Calculated volume per atom, density and formation energy of crystals that contain tellurium

The table lists 13 crystals that contain tellurium with their volume per atom, density and formation energy, calculated with PBE+D3(BJ) in GPAW.

```json
[
  {"crystal": "Re4Te3Se2S3 (P3m1)", "volume per atom (Å³)": 19.709, "density (g/cm³)": 9.7, "formation energy (eV/atom)": -0.09},
  {"crystal": "NiTe2 (Pa-3)", "volume per atom (Å³)": 20.913, "density (g/cm³)": 8.3, "formation energy (eV/atom)": -0.24},
  {"crystal": "Ti2TeSe3 (P3m1)", "volume per atom (Å³)": 22.204, "density (g/cm³)": 5.7, "formation energy (eV/atom)": -0.89},
  {"crystal": "Mo4Te7S (Pm)", "volume per atom (Å³)": 23.255, "density (g/cm³)": 7.8, "formation energy (eV/atom)": -0.30},
  {"crystal": "W4Te7Se (Pm)", "volume per atom (Å³)": 23.985, "density (g/cm³)": 9.9, "formation energy (eV/atom)": -0.12},
  {"crystal": "WMoTe4 (Pm)", "volume per atom (Å³)": 24.270, "density (g/cm³)": 9.0, "formation energy (eV/atom)": -0.18},
  {"crystal": "ZrTiTe2Se2 (P2/m)", "volume per atom (Å³)": 24.596, "density (g/cm³)": 6.2, "formation energy (eV/atom)": -1.00},
  {"crystal": "Zr2HfTeSe5 (Cm)", "volume per atom (Å³)": 25.030, "density (g/cm³)": 6.5, "formation energy (eV/atom)": -1.26},
  {"crystal": "Sn5Te4Se5S (P3m1)", "volume per atom (Å³)": 26.928, "density (g/cm³)": 6.3, "formation energy (eV/atom)": -0.25},
  {"crystal": "ScBi2SbTe3S3 (Cm)", "volume per atom (Å³)": 27.791, "density (g/cm³)": 6.4, "formation energy (eV/atom)": -0.61},
  {"crystal": "Ga2In6Te3Se5 (Pm)", "volume per atom (Å³)": 30.080, "density (g/cm³)": 5.5, "formation energy (eV/atom)": -0.39},
  {"crystal": "Bi2SbAsTe5Se (Pm)", "volume per atom (Å³)": 30.380, "density (g/cm³)": 7.3, "formation energy (eV/atom)": -0.15},
  {"crystal": "Bi3SbTe6 (R-3m)", "volume per atom (Å³)": 32.882, "density (g/cm³)": 7.6, "formation energy (eV/atom)": -0.20}
]
```

The density of W4Te7Se, 9.9 g/cm³, is the highest density in the table. At the other end stands Ga2In6Te3Se5 with 5.5 g/cm³. Crystals with a higher density mostly have a higher formation energy as well. Zr2HfTeSe5 and Ga2In6Te3Se5 run against this. Zr2HfTeSe5 has the higher density (6.5 g/cm³ against 5.5 g/cm³), but its formation energy, -1.26 eV/atom, is lower than the -0.39 eV/atom of Ga2In6Te3Se5. For Zr2HfTeSe5 and ScBi2SbTe3S3, the densities nearly coincide at 6.5 g/cm³ and 6.4 g/cm³, whereas the formation energy is -1.26 eV/atom for Zr2HfTeSe5 and -0.61 eV/atom for ScBi2SbTe3S3.